### Calculated minimum optical phonon frequency, bulk modulus and Debye temperature of crystals that contain molybdenum

The table lists the minimum optical phonon frequency, bulk modulus and Debye temperature of 14 crystals that contain molybdenum, calculated with MACE-MPA-0 in MACE 0.3.16.

| crystal | structure | min. optical phonon at Γ (cm⁻¹) | bulk modulus (GPa) | elastic Debye temperature (K) |
|---|---|---|---|---|
| CrMo2N3 | R32 | 83 | 353.9 | 694 |
| Nb2MoSi6 | C222 | 167 | 231.3 | 685 |
| CrMo3C2N2 | P-3m1 | 94 | 386.3 | 685 |
| NbMo3C2N2 | P3m1 | 76 | 378.4 | 640 |
| Nb3CrMoN5 | P3m1 | 76 | 340.7 | 635 |
| MoC | WC type | 441 | 365.8 | 628 |
| W4MoC5 | Cm | 117 | 465.5 | 613 |
| MoSiC2 | P6_3mc | 81 | 167.2 | 600 |
| Nb3Mo3C4 | P4mm | 81 | 324.2 | 574 |
| Re2MoO9 | Cmmm | -93 | 162.2 | 549 |
| TiAl4Mo | Amm2 | 149 | 140.6 | 487 |
| TiCo2Mo | Cmmm | 64 | 201.8 | 388 |
| TaIr2Mo | P4/mmm | 67 | 307.2 | 370 |
| VMoSi | half-Heusler | 197 | 141.2 | 259 |

Where the Debye temperature was higher, the bulk modulus was usually higher too. Nb2MoSi6 and W4MoC5 went against this. Nb2MoSi6 had the higher Debye temperature, 685 K against 613 K, but its bulk modulus, 231.3 GPa, was lower than the 465.5 GPa of W4MoC5.

The lowest bulk modulus in the table belonged to TiAl4Mo (140.6 GPa), the highest to W4MoC5 (465.5 GPa). The mean bulk modulus was 179.9 GPa for the 3 crystals that contain silicon, against 311.5 GPa for the rest. The phonon frequencies were tabulated with imaginary values given as negative numbers, so a negative entry marked the structure as not stable in this form.